Calculations with MACE-MPA-0, run in MACE, provide the longitudinal speed of sound and transverse speed of sound of the 12 crystals of space group Pmm2 in the table below.

| crystal | longitudinal speed of sound (km/s) | transverse speed of sound (km/s) |
|---|---|---|
| CoAgAu2 | 3.402 | 1.4 |
| MgZnPI | 3.660 | 1.8 |
| GaInSbAs | 3.794 | 2.0 |
| Zn4Te2SeS | 4.021 | 2.1 |
| NbPtIrW | 5.220 | 2.7 |
| Al4Ni2CuIr | 5.827 | 2.9 |
| AlCuRu2 | 5.866 | 2.9 |
| Al4SbAs2P | 5.860 | 3.1 |
| FeNi2Rh | 5.976 | 3.2 |
| Al4As3P | 6.429 | 3.4 |
| Mn2FeCo | 6.211 | 3.4 |
| VWC2 | 7.701 | 4.1 |

The transverse speed of sound ranges from 1.4 km/s for CoAgAu2 to 4.1 km/s for VWC2. Crystals with a higher transverse speed of sound mostly have a higher longitudinal speed of sound as well. Compare Al4SbAs2P with AlCuRu2: the transverse speed of sound is 3.1 km/s for Al4SbAs2P and 2.9 km/s for AlCuRu2, while the longitudinal speed of sound is 5.860 km/s and 5.866 km/s. So the crystal with the higher transverse speed of sound here has the lower longitudinal speed of sound.